Listed are 16 films that contain tantalum with their mean nearest-neighbour distance, electron affinity, ionisation energy and minimum direct gap, all computed at the PBEsol level in GPAW 26.7.0.

| crystal | crystal structure | film | mean nearest-neighbour distance (Å) | electron affinity (eV) | ionisation energy (eV) | minimum direct gap (eV) |
|---|---|---|---|---|---|---|
| TaNO(010) | P2_1/c | 10.1 Å | 1.983 | 2.54 | 3.191 | 0.651 |
| Hf3Ta2O10(001) | – | 8 Å, Ta at the surface | 1.952 | 3.20 | 3.377 | 0.666 |
| TaAgO3(11-20) | R-3c | 8.2 Å | 2.001 | 4.06 | 5.879 | 1.856 |
| ScTaO4(100) | I-4m2 | 5.9 Å | 1.930 | 4.12 | 6.356 | 2.425 |
| TaSiC2(11-20) | R3m | 6.4 Å | 1.888 | 4.16 | 4.310 | 0.397 |
| TaSi3C4(11-20) | P3m1 | 6.3 Å | 1.847 | 4.22 | 4.650 | 0.514 |
| Sc2TaNbO8(001) | Immm | 3.4 Å | 1.999 | 4.28 | 6.429 | 2.324 |
| TaBiTe4(100) | Pmn2_1 | 7.7 Å | 2.707 | 4.34 | 4.827 | 0.558 |
| TaBiO4(110) | I4_1/amd | 5.3 Å | 1.911 | 4.35 | 7.486 | 3.134 |
| TaGe2Sb(11-20) | R3m | 3.7 Å | 2.509 | 4.41 | 4.907 | 0.551 |
| Ta2ZnO6(100) | P4_2/mnm | 9.5 Å | 1.905 | 4.54 | 7.716 | 3.300 |
| TaAlSeO3(001) | – | 10 Å, Se at the surface | 1.980 | 4.89 | 6.050 | 1.426 |
| TaAlO4(110) | I4_1md | 9.2 Å | 1.873 | 4.99 | 7.992 | 3.007 |
| MgTa2O6(001) | P4_2/mnm | 9.2 Å | 1.888 | 5.00 | 7.595 | 2.592 |
| TaCuS3(001) | Pnma | 17.5 Å | 2.267 | 5.22 | 5.537 | 0.318 |
| Ta2O5(001) | C2/c | 8.0 Å | 1.846 | 5.41 | 8.361 | 3.001 |

Ta2O5(001) has the largest electron affinity in the table (5.41 eV), TaNO(010) the smallest electron affinity (2.54 eV). A larger electron affinity tends to go with a higher ionisation energy. TaCuS3(001) is an exception: its electron affinity is larger than that of TaBiO4(110) (5.22 eV against 4.35 eV), yet its ionisation energy is lower (5.537 eV against 7.486 eV). Likewise, the electron affinity of TaBiTe4(100) is larger than that of ScTaO4(100) (4.34 eV against 4.12 eV), while its ionisation energy is lower (4.827 eV against 6.356 eV). Similar electron affinity does not imply similar ionisation energy: TaBiTe4(100) and TaBiO4(110) have 4.34 eV and 4.35 eV but 4.827 eV and 7.486 eV.